This table gives computed outward shift of the neighbours and maximum gap near the Fermi level for 14 point defects in crystals that contain sodium. The calculations used PBE as implemented in VASP 6.6.1.

| crystal | crystal structure | defect | mean outward shift of neighbours (Å) | max. gap near the Fermi level (eV) |
|---|---|---|---|---|
| Na5LiF6 | P-3m1 | Na vacancy (site 3 of 3), cell of 35 atoms | 0.15 | 6.3 |
| Na6BrCl5 | Cmmm | Na vacancy (site 4 of 4), cell of 23 atoms | 0.04 | 4.8 |
| NaScO2 | R-3m | Sc vacancy, cell of 27 atoms | 0.22 | 4.2 |
| NaBr | R-3m | Na vacancy, +1.5% biaxial strain in the (111) plane, cell of 31 atoms | 0.10 | 4.1 |
| NaAlSi2O6 | C2/c | O vacancy (site 2 of 3), cell of 39 atoms | -0.20 | 3.8 |
| Na2CO3 | C2/m | O vacancy (site 1 of 2), cell of 35 atoms | -0.23 | 2.9 |
| NaLiNb2O6 | R3 | Nb vacancy (3-fold site), cell of 39 atoms | 0.76 | 2.5 |
| Na2Ag2BrCl3 | Pmm2 | Cl-on-Br antisite, +2.4% biaxial strain in the (001) plane, cell of 32 atoms | -0.07 | 2.2 |
| Na3BN2 | P2_1/c | Na vacancy (4-fold site), cell of 23 atoms | 0.15 | 1.8 |
| NaLiTa2O4 | P-3m1 | Na-on-Li antisite, −0.8% biaxial strain in the (0001) plane, cell of 32 atoms | 0.07 | 1.7 |
| NaTiSi2O6 | C2/c | O vacancy (site 2 of 3), cell of 39 atoms | -0.21 | 1.5 |
| KNaTe | Pnma | Te vacancy, cell of 23 atoms | -0.01 | 1.1 |
| NaSbO3 | Fd-3m | Sb vacancy, cell of 39 atoms | 0.28 | 0.7 |
| Na3SbSe3 | P2_13 | Se-on-Sb antisite, cell of 28 atoms | 0.11 | 0.7 |

The table gives no clear link between the maximum gap near the Fermi level and the outward shift of the neighbours.